The table lists the minimum direct gap, electron affinity and ionisation energy of 9 films that contain sulfur, which we calculate with PBEsol in PySCF. Before these calculations, PBE relaxes all crystal structures.

\begin{tabular}{lrrrrr}
\hline
crystal & crystal structure & film & minimum direct gap (eV) & electron affinity (eV) & ionisation energy (eV) \\
\hline
La2Se2S(11-20) & P-6m2 & 4.6 Å & 0.9 & 3.7 & 4.5 \\
Pb3SeS2(11-20) & P-3m1 & 8.6 Å & 1.3 & 3.4 & 4.7 \\
Pb5Se4S(010) & Immm & 12.4 Å & 1.0 & 3.6 & 4.6 \\
CdS(110) & zinc blende & 4.2 Å & 2.1 & 4.0 & 6.1 \\
Sn2Pb3Se3S2(11-20) & R-3m & 8.6 Å & 1.0 & 3.7 & 4.7 \\
SnS(010) & Pnma & 8.1 Å & 1.1 & 4.2 & 5.2 \\
Cd2SeS(11-20) & R3m & 8.6 Å & 1.5 & 4.4 & 5.8 \\
CdHgS2(11-20) & R3m & 4.2 Å & 1.7 & 4.1 & 5.8 \\
Zn2SeS(10-10) & P6\_3mc & 3.4 Å & 2.2 & 3.6 & 5.8 \\
\hline
\end{tabular}

- The minimum direct gap is largest for Zn2SeS(10-10), at 2.2 eV, and smallest for La2Se2S(11-20), at 0.9 eV.
- We see ionisation energy and minimum direct gap move together in most rows: a crystal with a higher ionisation energy usually has a larger minimum direct gap.
- CdS(110) and Zn2SeS(10-10) go against this tendency. The ionisation energy of CdS(110) is higher (6.1 eV against 5.8 eV), yet its minimum direct gap is smaller (2.1 eV against 2.2 eV).
- The mean minimum direct gap comes to 1.8 eV for the 3 crystals that contain cadmium and to 1.2 eV for the others.